## Calculated mean nearest-neighbour distance, lattice parameter c and minimum direct gap for crystals of space group P2_1/m that contain oxygen

Below are calculated values of the mean nearest-neighbour distance, lattice parameter c and minimum direct gap for 8 crystals of space group P2_1/m that contain oxygen. The method throughout was r2SCAN+D3(BJ), run in VASP.

```json
[
  {"crystal": "AgCNO", "mean nearest-neighbour distance (Å)": 1.425, "c (Å)": 5.5962, "minimum direct gap (eV)": 3.5},
  {"crystal": "ScHO2", "mean nearest-neighbour distance (Å)": 1.534, "c (Å)": 5.5473, "minimum direct gap (eV)": 4.7},
  {"crystal": "SbPO4", "mean nearest-neighbour distance (Å)": 1.610, "c (Å)": 5.0579, "minimum direct gap (eV)": 5.0},
  {"crystal": "V2O5", "mean nearest-neighbour distance (Å)": 1.698, "c (Å)": 7.0423, "minimum direct gap (eV)": 2.1},
  {"crystal": "SbAsO4", "mean nearest-neighbour distance (Å)": 1.745, "c (Å)": 5.3194, "minimum direct gap (eV)": 4.0},
  {"crystal": "MgSnO2", "mean nearest-neighbour distance (Å)": 2.022, "c (Å)": 7.4342, "minimum direct gap (eV)": 2.6},
  {"crystal": "ZnSnO2", "mean nearest-neighbour distance (Å)": 2.033, "c (Å)": 7.3596, "minimum direct gap (eV)": 1.7},
  {"crystal": "CdSnO2", "mean nearest-neighbour distance (Å)": 2.114, "c (Å)": 7.7497, "minimum direct gap (eV)": 1.2}
]
```

By and large, the minimum direct gap falls as the lattice parameter c rises. Crystals whose lattice parameter c is larger tend to have a minimum direct gap that is smaller. Compare ScHO2 and SbAsO4. Although ScHO2 has the larger lattice parameter c (5.5473 Å, with 5.3194 Å for SbAsO4), its minimum direct gap is larger, at 4.7 eV against 4.0 eV. Lattice parameter c runs from 5.0579 Å for SbPO4 up to 7.7497 Å for CdSnO2. Mean lattice parameter c: 7.5145 Å for the 3 crystals that contain tin, 5.7126 Å for all the others.